**Density of states near the Fermi level and Fermi velocity across crystals that contain ruthenium**

This page collects 10 crystals that contain ruthenium together with their density of states near the Fermi level and Fermi velocity, which we calculated with TPSS using Quantum ESPRESSO. These calculations start from structures that had already been relaxed with PBEsol. The mean atomic mass in the table was not calculated but simply worked out from each formula.

| crystal | structure | DOS within 0.2 eV of the Fermi level (states/eV per atom) | mean atomic mass (u) | mean Fermi velocity (×10⁵ m/s) |
|---|---|---|---|---|
| NbRu | CsCl type | 1.509 | 97 | 3.51 |
| TaRu | CsCl type | 1.473 | 141 | 3.53 |
| TiCoRuMo | Pmmm | 1.227 | 76 | 3.72 |
| NiRu3 | Immm | 1.095 | 90 | 3.51 |
| NbCoRuMo | Pmmm | 1.041 | 87 | 4.58 |
| TaCoRuMo | Pmmm | 1.010 | 109 | 4.57 |
| RuMo | WC type | 0.883 | 99 | 5.15 |
| TaNbRu2 | P4/mmm | 0.861 | 119 | 4.02 |
| CoRuWMo | Pmmm | 0.806 | 110 | 5.31 |
| AlRu | CsCl type | 0.781 | 64 | 5.61 |

As a rule of thumb for this table, a higher Fermi velocity goes along with a lower density of states near the Fermi level, though not in every case. One exception to this is NbCoRuMo, which has a higher Fermi velocity than TaNbRu2 (4.58 ×10⁵ m/s against 4.02 ×10⁵ m/s), yet its density of states near the Fermi level of 1.041 states/eV per atom is higher than the 0.861 states/eV per atom of TaNbRu2. Looking at the density of states near the Fermi level, the values span from 0.781 states/eV per atom for AlRu to 1.509 states/eV per atom for NbRu. TaRu and NiRu3 have nearly the same Fermi velocity, 3.53 ×10⁵ m/s and 3.51 ×10⁵ m/s, yet their density of states near the Fermi level differs clearly, at 1.473 states/eV per atom and 1.095 states/eV per atom.